For 19 crystals that contain gallium, the table gives density, refractive index at 589 nm and mean nearest-neighbour distance as calculated with HSE06 in VASP 6.6.1. The mean atomic mass needs no calculation of the crystal, since the formula fixes it.

| crystal | structure | density (g/cm³) | refractive index at 589 nm | mean nearest-neighbour distance (Å) | mean atomic mass (u) |
|---|---|---|---|---|---|
| GaAs | wurtzite | 5.254 | 3.418 | 2.455 | 72 |
| AlGaAu2Se4 | I-4 | 6.860 | 2.965 | 2.462 | 101 |
| GaCuSe2 | I-42d | 5.453 | 2.869 | 2.430 | 73 |
| AlGa2Ag3S6 | P31m | 5.041 | 2.864 | 2.421 | 57 |
| AlGa2Ag3S6 | P31c | 5.043 | 2.858 | 2.420 | 57 |
| AlGaAg2Se4 | I-4 | 5.233 | 2.719 | 2.470 | 79 |
| Ga2TeS2 | I4_1md | 4.208 | 2.542 | 2.350 | 66 |
| AlGaTeSeS | Cc | 4.037 | 2.512 | 2.377 | 67 |
| Al3GaTe2Se2S2 | P1 | 3.810 | 2.477 | 2.373 | 63 |
| AlGaTeS2 | Pmm2 | 3.692 | 2.470 | 2.343 | 58 |
| Ga3InS6 | P1 | 3.716 | 2.392 | 2.274 | 52 |
| Sc3GaN4 | P-43m | 3.950 | 2.385 | 2.039 | 33 |
| Ga2S3 | Cc | 3.541 | 2.375 | 2.245 | 47 |
| GaInS3 | Cc | 3.746 | 2.358 | 2.287 | 56 |
| Sc3Ga5N8 | I-4m2 | 4.932 | 2.337 | 1.987 | 37 |
| Li2AlGaSe4 | I-4 | 3.802 | 2.305 | 2.436 | 53 |
| GaN | zinc blende | 6.115 | 2.218 | 1.947 | 42 |
| Mg4GaInAg2S8 | Amm2 | 3.418 | 2.207 | 2.411 | 47 |
| Mg2GaAgS4 | I-42m | 3.319 | 2.198 | 2.361 | 44 |

With 3.418, GaAs has the highest refractive index at 589 nm in the table, while Mg2GaAgS4 has the lowest, 2.198. On the whole, the crystals with a higher mean atomic mass are also those with a higher refractive index at 589 nm, with some exceptions. Compare Mg4GaInAg2S8 with Sc3GaN4: Mg4GaInAg2S8 has the higher mean atomic mass, 47 u against 33 u, and still its refractive index at 589 nm (2.207) is lower than that of Sc3GaN4 (2.385). Likewise, AlGaTeSeS has a higher mean atomic mass than AlGa2Ag3S6 (P31m) (67 u vs. 57 u), and still the refractive index at 589 nm of AlGaTeSeS, 2.512, is lower than that of AlGa2Ag3S6 (P31m), 2.864. On average, the refractive index at 589 nm is 2.313 for the 3 crystals that contain nitrogen and 2.596 for the others.